We take 16 crystals with the zinc-blende structure and compare their volume per atom and band gap, calculated with WC using Quantum ESPRESSO 7.5. The mean atomic mass is not a calculated result. It follows directly from the formula.

```
crystal  volume per atom (Å³)  band gap (eV)  mean atomic mass (u)
GaN                     11.43          1.627                  41.9
CoSi                    15.91          0.000                  43.5
RuN                     11.46          0.000                  57.5
GaAs                    22.70          0.351                  72.3
BeO                      6.88          6.748                  12.5
InSb                    34.56          0.000                 118.3
GaP                     20.18          1.444                  50.3
SnC                     16.01          0.735                  65.4
SiGe                    21.23          0.474                  50.4
CdSe                    28.30          0.407                  95.7
AlSb                    29.16          1.131                  74.4
ZnO                     11.80          0.558                  40.7
HgSe                    29.05          0.000                 139.8
BAs                     13.67          1.097                  42.9
AlP                     20.46          1.444                  29.0
MgSe                    26.20          2.488                  51.6
```

InSb has the largest volume per atom in the table, 34.56 Å³, while BeO has the smallest, 6.88 Å³. On the whole, the crystals with a higher mean atomic mass are also the ones with a larger volume per atom. The trend fails for RuN and AlP. RuN leads in mean atomic mass, 57.5 u to 29.0 u, and yet its volume per atom of 11.46 Å³ is smaller than the 20.46 Å³ of AlP. Split the table: the 3 crystals that contain selenium average 27.85 Å³ in volume per atom, the remaining ones 18.11 Å³. The series GaN 11.43 Å³, GaP 20.18 Å³, GaAs 22.70 Å³ shows the volume per atom rising at each step down the group. With WC, calculated band gaps tend to come out smaller than the measured values.